**The change in volume per atom, distance to the site's neighbours and maximum gap near the Fermi level of point defects in crystals that contain tellurium**

We calculated the change in volume per atom, distance to the site's neighbours and maximum gap near the Fermi level of 17 point defects in crystals that contain tellurium. The calculations used PBEsol and were run in the unnamed plane-wave code.

```
crystal      crystal structure                                               defect  change in volume (%)  mean distance to neighbours (Å)  max. gap near the Fermi level (eV)
PbTe                 rock salt                           Au-doped, cell of 32 atoms                -2.394                            3.011                               0.389
Pb7Te2S5                  C2/m                           Li-doped, cell of 28 atoms                -2.205                            2.933                               0.269
NbAu3Te4                 P-43m                           Bi-doped, cell of 32 atoms                -0.083                            2.788                               0.854
Zn3Cd3TeSe5               P3m1                           Cl-doped, cell of 36 atoms                 1.840                            2.777                               0.303
Cd3TeSe2                Cmc2_1                           Sb-doped, cell of 36 atoms                 0.920                            2.735                               0.282
HgTe                    P3_221  8.33% Sb, +2.25% biaxial strain in the (0001) plane                -0.608                            2.711                               0.269
ZnCd3HgTe5                  Cm                           Ga-doped, cell of 30 atoms                -0.049                            2.704                               0.225
MgCd2Hg2Te5              I-4m2                           Se-doped, cell of 30 atoms                -1.169                            2.686                               0.252
MgZn2Te3                    Cm                                               25% Al                -0.381                            2.658                               1.254
AlAgTe2                  I-42d                           Sn-doped, cell of 32 atoms                -0.888                            2.657                               0.459
ZnTe               zinc blende                           Cr-doped, cell of 32 atoms                 0.311                            2.653                               0.675
Zn2TeSe                  P-4m2                           Cl-doped, cell of 32 atoms                 1.201                            2.628                               0.873
MgTe                       R3m                           Se-doped, cell of 42 atoms                -1.169                            2.609                               2.324
MgHgTe2                  I-42d                           As-doped, cell of 40 atoms                -1.178                            2.562                               0.759
BeTe               zinc blende                           Cl-doped, cell of 54 atoms                -0.641                            2.486                               1.662
Al2CuAgTe4                 I-4                            S-doped, cell of 32 atoms                -2.332                            2.369                               1.015
SrZrTeO6                  P312                           Ti-doped, cell of 54 atoms                -1.049                            1.975                               2.647
```

In general, a larger distance to the site's neighbours goes with a smaller maximum gap near the Fermi level. Compare Au-doped PbTe with Ga-doped ZnCd3HgTe5. The distance to the site's neighbours is 3.011 Å for Au-doped PbTe and 2.704 Å for Ga-doped ZnCd3HgTe5. The maximum gap near the Fermi level is 0.389 eV for Au-doped PbTe and 0.225 eV for Ga-doped ZnCd3HgTe5, so it is larger for the crystal with the larger distance to the site's neighbours. The largest distance to the site's neighbours belongs to Au-doped PbTe, at 3.011 Å. The smallest belongs to Ti-doped SrZrTeO6, at 1.975 Å.